Below are maximum zone-centre phonon frequency without LO shift, density and formation energy for 13 crystals that contain copper. The values were computed with PET-OMat-S, using UPET 0.3.1. Unlike the other values, the mean atomic mass is not computed. It is derived from the formula. Synthesizability is not addressed here. Some of the crystals are known only on paper.

| crystal | structure | mean atomic mass (u) | max. phonon at Γ, no LO shift (cm⁻¹) | density (g/cm³) | formation energy (eV/atom) |
|---|---|---|---|---|---|
| InNiCuAg | F-43m | 86 | 178.89 | 9.328 | 0.07 |
| Ni3CuSn2Bi | Cm | 98 | 226.58 | 9.289 | −0.03 |
| AlCu2Ag | Heusler | 65 | 232.42 | 7.752 | −0.07 |
| Cu5Pt | Pmmm | 85 | 232.43 | 11.311 | −0.06 |
| Co5CuSn2 | Pmm2 | 74 | 244.89 | 9.394 | 0.09 |
| NiCu2Pt | C2/m | 95 | 251.79 | 12.578 | −0.10 |
| NiCuRu | I4mm | 74 | 253.54 | 10.110 | 0.17 |
| LaCu4Pd | R3m | 83 | 263.74 | 8.486 | −0.28 |
| Ni2Cu2Ir | I4/mmm | 87 | 268.60 | 12.004 | 0.14 |
| CrCuS2 | P-3m1 | 45 | 297.04 | 4.902 | −0.45 |
| Al3CuAg | P2/m | 50 | 323.08 | 5.075 | −0.06 |
| Cu3AsP | Pmm2 | 59 | 343.37 | 6.015 | 0.08 |
| Al7Co2Cu3Ru2 | P4mm | 50 | 382.02 | 6.429 | −0.45 |

- Al7Co2Cu3Ru2 has the highest maximum zone-centre phonon frequency without LO shift in the table (382.02 cm⁻¹), InNiCuAg the lowest (178.89 cm⁻¹).
- The table shows a tendency toward a lower maximum zone-centre phonon frequency without LO shift in crystals with a higher mean atomic mass.
- Compare Ni2Cu2Ir and AlCu2Ag: mean atomic mass 87 u against 65 u, maximum zone-centre phonon frequency without LO shift 268.60 cm⁻¹ against 232.42 cm⁻¹. Here the higher mean atomic mass comes with a maximum zone-centre phonon frequency without LO shift that is higher.
- Mean maximum zone-centre phonon frequency without LO shift: 312.51 cm⁻¹ for the 3 crystals that contain aluminium, 256.09 cm⁻¹ for the rest.